Table of lattice parameter b, lattice parameter a and formation energy, crystals of space group P2/m that contain carbon

The table lists the lattice parameter b, lattice parameter a and formation energy of 10 crystals of space group P2/m that contain carbon. All values were calculated with r2SCAN in GPAW.

\begin{tabular}{lrrr}
\hline
crystal & b (Å) & a (Å) & formation energy (eV/atom) \\
\hline
ZrHf2C3 & 3.3006 & 5.72 & -1.1135 \\
Zr6CN5 & 3.2551 & 5.65 & -1.8329 \\
Ta8NbWC10 & 3.1471 & 5.45 & -0.6351 \\
TiTaNb2C4 & 3.1389 & 5.44 & -0.8249 \\
TaNbW2C4 & 3.1238 & 5.40 & -0.2564 \\
TiNbC2 & 3.1196 & 5.39 & -0.9019 \\
TiTaC2 & 3.1162 & 5.39 & -0.9470 \\
Ta2W2CN & 3.0632 & 4.76 & -0.4349 \\
Ti8CN3 & 3.0550 & 4.97 & -1.2801 \\
TiWCN & 2.9315 & 5.09 & -0.7479 \\
\hline
\end{tabular}

In most cases, where the lattice parameter a is larger, the lattice parameter b is larger. Compare TiWCN and Ta2W2CN. TiWCN has the larger lattice parameter a, 5.09 Å against 4.76 Å. Its lattice parameter b, 2.9315 Å, is still smaller than the 3.0632 Å of Ta2W2CN. The lattice parameter a spans from 4.76 Å for Ta2W2CN to 5.72 Å for ZrHf2C3.